### Computed volume per atom, net spin moment per atom and density of crystals of space group R-3m

The following 13 crystals of space group R-3m were calculated with PBEsol in GPAW, and the table reports their volume per atom, net spin moment per atom and density.

| crystal | volume per atom (Å³) | net moment per atom (μB) | density (g/cm³) |
|---|---|---|---|
| FeSe | 15.56 | 0.00 | 7.2 |
| Mn2TeSe | 20.37 | 0.00 | 6.4 |
| Ru3Pb2Se2 | 19.04 | 0.16 | 10.9 |
| NiAu | 14.15 | 0.22 | 15.0 |
| In2FeCu4W | 14.24 | 0.46 | 10.5 |
| KCrS2 | 19.61 | 0.75 | 3.3 |
| CrIn2FeCu4 | 14.03 | 0.80 | 8.8 |
| MnZnTe2 | 21.95 | 0.93 | 7.1 |
| ZrMn2Ru4Mo | 14.43 | 0.99 | 10.1 |
| Ga2Fe4Co | 11.59 | 1.25 | 8.6 |
| MgMnO2 | 10.18 | 1.25 | 4.5 |
| MnFeCo3Ni3 | 10.67 | 1.38 | 9.0 |
| FePt | 13.61 | 1.58 | 15.3 |

There is a general tendency for the net spin moment per atom to decrease as the volume per atom increases, with some departures from it. One departure concerns MnZnTe2 and FeSe. The volume per atom is 21.95 Å³ for MnZnTe2 and 15.56 Å³ for FeSe, while the net spin moment per atom is 0.93 μB and 0.00 μB respectively, so the net spin moment per atom of MnZnTe2 is larger despite the larger volume per atom. Although their volumes per atom are almost equal, at 14.15 Å³ and 14.43 Å³, NiAu and ZrMn2Ru4Mo differ markedly in net spin moment per atom: 0.22 μB against 0.99 μB. Splitting the table by whether the crystals contain selenium gives mean net spin moments per atom of 0.05 μB for those 3 and 0.96 μB for the rest.